For 14 crystals that contain tungsten, the maximum zone-centre phonon frequency without LO shift and mean nearest-neighbour distance were calculated with the unnamed plane-wave code at the PBEsol level. The results are given in the table. The mean atomic mass was determined from the formula of each crystal, not from the calculations.

| crystal | structure | mean atomic mass (u) | max. phonon at Γ, no LO shift (cm⁻¹) | mean nearest-neighbour distance (Å) |
|---|---|---|---|---|
| WMoO6 | P4cc | 46.97 | 1034.32 | 1.8115 |
| Hf2WSiO8 | I-4m2 | 58.07 | 930.76 | 1.8174 |
| WSiO4 | I4_1md | 45.99 | 910.26 | 1.7924 |
| WO2 | P4_2/mnm | 71.95 | 741.68 | 1.9647 |
| HfW2C3 | P-3m1 | 97.03 | 668.54 | 2.1930 |
| WGeC2 | R3m | 70.12 | 662.26 | 1.9881 |
| Nb2WCN2 | Amm2 | 68.28 | 636.15 | 2.1882 |
| Zr2WN3 | P-3m1 | 68.05 | 546.37 | 2.2134 |
| Ta2AlW | P4_2/mmc | 143.18 | 324.58 | 2.6072 |
| TiAlWMo | P4mm | 88.66 | 324.27 | 2.7014 |
| WAs2 | C2/m | 111.23 | 295.96 | 2.5363 |
| Nb3W5 | R32 | 149.74 | 275.09 | 2.6201 |
| TaW3 | P4_2/mmc | 183.12 | 248.58 | 2.6115 |
| WMoGe | I-4m2 | 117.47 | 226.72 | 2.5468 |

Among the crystals listed, the mean nearest-neighbour distance is largest for TiAlWMo, at 2.7014 Å, and smallest for WSiO4, at 1.7924 Å. A tendency is observed for the maximum zone-centre phonon frequency without LO shift to be lower where the mean nearest-neighbour distance is larger. TiAlWMo goes against this: its mean nearest-neighbour distance is larger than that of WMoGe (2.7014 Å against 2.5468 Å), yet its maximum zone-centre phonon frequency without LO shift is higher (324.27 cm⁻¹ against 226.72 cm⁻¹).

Such calculations leave open whether all of these crystals can be produced, and some of them exist only on paper.